## Computed formation energy, volume per atom and density: crystals of space group Cm that contain nitrogen

For 10 crystals of space group Cm that contain nitrogen, the formation energy, volume per atom and density were calculated with PET-OMAD-S. The calculations were run in UPET 0.3.1, and the results are collected in the table. The mean atomic mass is not a calculated result but follows from the formula.

| crystal | formation energy (eV/atom) | volume per atom (Å³) | mean atomic mass (u) | density (g/cm³) |
|---|---|---|---|---|
| Sc2AlBN4 | -1.27 | 11.0 | 22.97 | 3.5 |
| AlB2SbN2 | -0.47 | 14.7 | 33.06 | 3.7 |
| Al3SbPN | -0.50 | 18.3 | 41.28 | 3.7 |
| AlB5Sb2N4 | -0.35 | 13.6 | 31.72 | 3.9 |
| Ga4P3N | -0.21 | 17.7 | 48.23 | 4.5 |
| Sc4AlInN6 | -1.53 | 10.9 | 33.81 | 5.1 |
| Y2ScAlGaN5 | -1.31 | 11.7 | 38.95 | 5.5 |
| Ti2Nb2MoN5 | -1.32 | 9.9 | 44.75 | 7.5 |
| Ti3Mo5CN7 | -0.95 | 9.8 | 45.84 | 7.8 |
| W3Mo5N8 | -0.55 | 9.9 | 71.46 | 12.0 |

Of all crystals in the table, Sc2AlBN4 has the lowest density (3.5 g/cm³) and W3Mo5N8 the highest (12.0 g/cm³). When the crystals are compared by mean atomic mass, those with the higher values are mostly found to have a higher density too. This does not hold for every pair. Al3SbPN has a higher mean atomic mass than Sc4AlInN6 (41.28 u against 33.81 u), but a lower density (3.7 g/cm³ against 5.1 g/cm³). Although the atoms of Al3SbPN are heavier on average, Al3SbPN has the lower density. The explanation lies in the volume per atom, which is 18.3 Å³ for Al3SbPN and 10.9 Å³ for Sc4AlInN6. Density being mass per volume, the extra room more than makes up for the higher mass. The 3 crystals that contain molybdenum have a mean density of 9.1 g/cm³, the others one of 4.3 g/cm³.